## Minimum direct gaps of crystals with the rock-salt structure

Calculated quantities: minimum direct gaps. Set: 9 crystals with the rock-salt structure. Method: PBEsol. Program: FLEUR. The geometries are those obtained from an earlier relaxation with LDA. The mean atomic mass follows from the chemical formula and is therefore not an output of the calculations.

| crystal | mean atomic mass (u) | minimum direct gap (eV) |
|---|---|---|
| AgI | 117.4 | 2.67 |
| AgBr | 93.9 | 2.76 |
| SrSe | 83.3 | 2.56 |
| AgCl | 71.7 | 3.23 |
| KF | 29.0 | 6.61 |
| CaO | 28.0 | 3.88 |
| NaF | 21.0 | 6.60 |
| MgO | 20.2 | 4.98 |
| LiF | 13.0 | 9.78 |

The largest minimum direct gap in the table belongs to LiF (9.78 eV), the smallest to SrSe (2.56 eV). On the whole, minimum direct gap decreases as mean atomic mass increases. Entries with a higher mean atomic mass mostly show a smaller minimum direct gap. KF and MgO deviate from this tendency. KF has the higher mean atomic mass of the two (29.0 u against 20.2 u), yet its minimum direct gap is larger than that of MgO (6.61 eV against 4.98 eV).